The table below contains 11 crystals that contain rhodium, together with their shear modulus, formation energy and maximum zone-centre phonon frequency without LO shift as calculated in SevenNet with SevenNet-0.

```
crystal	structure	shear modulus (GPa)	formation energy (eV/atom)	max. phonon at Γ, no LO shift (cm⁻¹)
RhIrO4	Cmmm	73.00	-0.805	674.8
Co2Rh	CdI2 type	68.28	0.057	314.2
Co3Rh	Cmc2_1	57.12	0.033	262.1
Sr4TaRhO8	C2/m	55.50	-2.586	746.3
NiCu2Rh2	Immm	55.28	0.048	228.3
TaCo3Rh3W	P-4m2	54.70	-0.256	198.7
Al2CoRh	Heusler	43.47	-0.857	283.0
HfRhSi	P-62m	43.34	-1.067	338.2
Mn3Al3Rh2	P-6m2	41.87	-0.410	352.1
Al4NiRhIr2	P4mm	34.49	-0.914	403.2
KInRh	half-Heusler	17.92	0.254	160.4
```

Among these crystals, the maximum zone-centre phonon frequency without LO shift of Sr4TaRhO8 is the highest, at 746.3 cm⁻¹. That of KInRh is the lowest, at 160.4 cm⁻¹. The table shows a tendency for the formation energy to be lower in crystals whose maximum zone-centre phonon frequency without LO shift is higher. The tendency does not hold for every pair. For RhIrO4, the maximum zone-centre phonon frequency without LO shift is higher than for HfRhSi (674.8 cm⁻¹ and 338.2 cm⁻¹), but the formation energy is higher (−0.805 eV/atom and −1.067 eV/atom).